For 12 point defects in crystals that contain molybdenum we calculated the density of states near the Fermi level and maximum shift of a host atom with PBE in GPAW 26.7.0, and the table collects the results.

```
crystal    crystal structure                                                           defect  DOS within 0.4 eV of the Fermi level (states/eV per atom)  max. shift of a host atom (Å)
W3MoSi8                 Pmmm                        W vacancy (site 2 of 2), cell of 23 atoms                                                       0.16                          0.071
MoB4                    Immm                                 F interstitial, cell of 26 atoms                                                       0.16                          0.802
W2MoSi6                 Fmmm                                 C interstitial, cell of 28 atoms                                                       0.18                          0.238
W2Mo3C5                P-6m2                        C vacancy (site 1 of 3), cell of 39 atoms                                                       0.26                          0.028
W2MoSi5Ge                 Cm       Si-on-W antisite (next to 1 Ge and 9 Si), cell of 27 atoms                                                       0.26                          0.202
Al10WMo                 P312                Mo-on-Al antisite (site 5 of 5), cell of 36 atoms                                                       0.27                          0.035
WMoSi3Ge              P2_1/m  Si vacancy (next to 2 Ge, 2 Mo, 3 Si and 3 W), cell of 23 atoms                                                       0.38                          0.147
MoGe2                   Pnma                      Ge vacancy (10-fold site), cell of 23 atoms                                                       0.46                          0.095
MoSiC2                P6_3mc                               C-on-Si antisite, cell of 32 atoms                                                       0.53                          0.302
NbW2Mo2                 I4mm                       W vacancy (14-fold site), cell of 24 atoms                                                       0.63                          0.059
AlPtMo6                 Pm-3                                 C interstitial, cell of 33 atoms                                                       0.65                          0.388
ZrMo2            cubic Laves                                     Mo vacancy, cell of 23 atoms                                                       0.87                          0.105
```

If we split the table, the 7 crystals that contain tungsten average 0.31 states/eV per atom in density of states near the Fermi level, and the others average 0.53 states/eV per atom. If you look for a relation between the density of states near the Fermi level and the maximum shift of a host atom here, you won't find a clear one.